Each of the 17 films with (010) faces that contain oxygen in the table has its ionisation energy, surface energy and minimum direct gap listed, as calculated with PBE in VASP 6.6.1.

```json
[
  {"crystal": "SiGeN2O(010)", "crystal structure": "Cm", "film": "9.0 Å", "ionisation energy (eV)": 6.57, "surface energy (J/m²)": 1.8, "minimum direct gap (eV)": 1.817},
  {"crystal": "Ta2O5(010)", "crystal structure": "Cmmm", "film": "13.1 Å", "ionisation energy (eV)": 5.60, "surface energy (J/m²)": 0.6, "minimum direct gap (eV)": 1.951},
  {"crystal": "MgZnO2(010)", "crystal structure": "Pmc2_1", "film": "11.4 Å", "ionisation energy (eV)": 6.32, "surface energy (J/m²)": 0.9, "minimum direct gap (eV)": 2.086},
  {"crystal": "AlInCu2O4(010)", "crystal structure": "C2/m", "film": "4.6 Å", "ionisation energy (eV)": 4.76, "surface energy (J/m²)": 0.9, "minimum direct gap (eV)": 0.403},
  {"crystal": "TaNbO5(010)", "crystal structure": "P2_1/m", "film": "5.8 Å", "ionisation energy (eV)": 6.21, "surface energy (J/m²)": 0.6, "minimum direct gap (eV)": 2.513},
  {"crystal": "LiPbIO(010)", "crystal structure": "C2/m", "film": "4.1 Å", "ionisation energy (eV)": 5.27, "surface energy (J/m²)": 0.2, "minimum direct gap (eV)": 3.098},
  {"crystal": "Sr2ZnWO6(010)", "crystal structure": "P2_1/c", "film": "11.4 Å", "ionisation energy (eV)": 5.74, "surface energy (J/m²)": 1.0, "minimum direct gap (eV)": 2.192},
  {"crystal": "Ba2TaBiO6(010)", "crystal structure": "C2/m", "film": "9.1 Å", "ionisation energy (eV)": 4.47, "surface energy (J/m²)": 0.8, "minimum direct gap (eV)": 1.040},
  {"crystal": "ZrO2(010)", "crystal structure": "Pca2_1", "film": "5.1 Å", "ionisation energy (eV)": 7.21, "surface energy (J/m²)": 1.4, "minimum direct gap (eV)": 3.329},
  {"crystal": "Sc2TiSiO7(010)", "crystal structure": "Cm", "film": "4.4 Å", "ionisation energy (eV)": 5.29, "surface energy (J/m²)": 1.3, "minimum direct gap (eV)": 3.163},
  {"crystal": "MgZn2CdO4(010)", "crystal structure": "Cm", "film": "6.8 Å", "ionisation energy (eV)": 5.85, "surface energy (J/m²)": 0.9, "minimum direct gap (eV)": 1.458},
  {"crystal": "Y2O3(010)", "crystal structure": "Pbcn", "film": "8.7 Å", "ionisation energy (eV)": 5.30, "surface energy (J/m²)": 1.4, "minimum direct gap (eV)": 2.701},
  {"crystal": "Bi4PClO4(010)", "crystal structure": "C2/m", "film": "7.8 Å", "ionisation energy (eV)": 4.53, "surface energy (J/m²)": 0.5, "minimum direct gap (eV)": 1.134},
  {"crystal": "TiGeO4(010)", "crystal structure": "Cmmm", "film": "6.5 Å", "ionisation energy (eV)": 7.83, "surface energy (J/m²)": 0.6, "minimum direct gap (eV)": 1.786},
  {"crystal": "HfSnO4(010)", "crystal structure": "Cmmm", "film": "6.9 Å", "ionisation energy (eV)": 7.53, "surface energy (J/m²)": 0.9, "minimum direct gap (eV)": 2.584},
  {"crystal": "GeSnO4(010)", "crystal structure": "P2_1/c", "film": "7.5 Å", "ionisation energy (eV)": 7.50, "surface energy (J/m²)": 1.2, "minimum direct gap (eV)": 1.104},
  {"crystal": "SiCO4(010)", "crystal structure": "Cc", "film": "3.9 Å", "ionisation energy (eV)": 8.16, "surface energy (J/m²)": 0.4, "minimum direct gap (eV)": 6.059}
]
```

For these crystals, the surface energy and the ionisation energy show no evident connection. No crystal here exceeds the surface energy of SiGeN2O(010), which is 1.8 J/m², and none falls below that of LiPbIO(010), which is 0.2 J/m².